We calculated the band gaps of 8 crystals that contain fluorine with PBE, using ABINIT, and collected the results in the table. The formula alone determines the mean atomic mass, so that column is not a result of the calculations.

```
crystal  structure  mean atomic mass (u)  band gap (eV)
Ca3MgF8      Pm-3m                  24.7          6.384
CaF2        Pmc2_1                  26.0          6.274
RbF      CsCl type                  52.2          5.919
BaSnF6         R-3                  46.3          5.031
LiZnF3        Cmcm                  25.9          4.359
SrIF        P4/nmm                  77.8          4.313
Cs2CdF4     I4/mmm                  64.9          4.116
Pb2ClOF       Cmme                  97.0          2.621
```

Where the mean atomic mass is higher, the band gap is usually smaller. One pair that goes against it is RbF (mean atomic mass 52.2 u, band gap 5.919 eV) and LiZnF3 (mean atomic mass 25.9 u, band gap 4.359 eV). RbF has the higher mean atomic mass, yet its band gap is larger. A similar mean atomic mass does not mean a similar band gap. CaF2 and LiZnF3 have a mean atomic mass of 26.0 u and 25.9 u, but a band gap of 6.274 eV and 4.359 eV.